Calculated elastic constant C12, Young's modulus and density of 6 crystals of space group P-42_1m (PBEsol, GPAW 26.7.0). Unlike the other columns, the mean atomic mass is taken from the formula.

```
crystal  mean atomic mass (u)  C12 (GPa)  Young's modulus (GPa)  density (g/cm³)
MgSb2O6                  40.4      144.3                  204.0              5.8
HfGeO4                   52.5      187.1                  294.2              7.9
BaTe2S                  106.1       29.0                   36.1              5.6
HfSnO4                   60.2      181.2                  246.2              8.1
BaTeS2                   82.3       33.7                   74.0              5.3
GeSnO4                   42.6      171.1                  275.0              6.6
```

The Young's modulus is highest for HfGeO4 (294.2 GPa) and lowest for BaTe2S (36.1 GPa). Where the Young's modulus is higher, the elastic constant C12 is mostly higher as well. The trend does not hold for GeSnO4 and HfSnO4. GeSnO4 has the higher Young's modulus, 275.0 GPa against 246.2 GPa, but its elastic constant C12 is lower, 171.1 GPa against 181.2 GPa.